Calculations with PBE+D3(BJ) in VASP gave the distance to the site's neighbours and change in volume per atom for 11 point defects in crystals that contain tungsten, which are tabulated below.

```
crystal,crystal structure,defect,mean distance to neighbours (Å),change in volume (%)
VWS4,P-6m2,"Cr-doped, cell of 24 atoms",2.32,-1.271
W3MoS8,Pmm2,"Fe-doped, cell of 24 atoms",2.33,-0.545
TiWTe2S2,P-6m2,12.5% Cl,2.42,-0.353
V2W2TeS7,P3m1,4.76% P,2.43,-0.464
NbWS4,R3m,"Ta-doped, cell of 24 atoms",2.45,0.157
NbWSe2S2,Pmm2,25% Cl,2.48,-1.505
W3MoSe6S2,P3m1,16.7% As,2.59,-1.287
NbWSe4,P-6m2,"Sc-doped, cell of 24 atoms",2.63,2.234
WMoTeSe3,P3m1,16.7% In,2.75,2.056
NbW2MoSe8,Pmm2,12.5% Sb,2.89,2.407
NbW2MoS8,P-6m2,12.5% Sb,2.99,3.037
```

The extremes of the distance to the site's neighbours were 2.99 Å for NbW2MoS8 with 12.5% Sb and 2.32 Å for Cr-doped VWS4. A larger change in volume per atom was, as a rule, accompanied by a larger distance to the site's neighbours. Against this tendency, the change in volume per atom of TiWTe2S2 with 12.5% Cl (-0.353 %) exceeded that of W3MoSe6S2 with 16.7% As (-1.287 %), while the distance to the site's neighbours of TiWTe2S2 with 12.5% Cl, at 2.42 Å, was smaller than that of W3MoSe6S2 with 16.7% As, at 2.59 Å.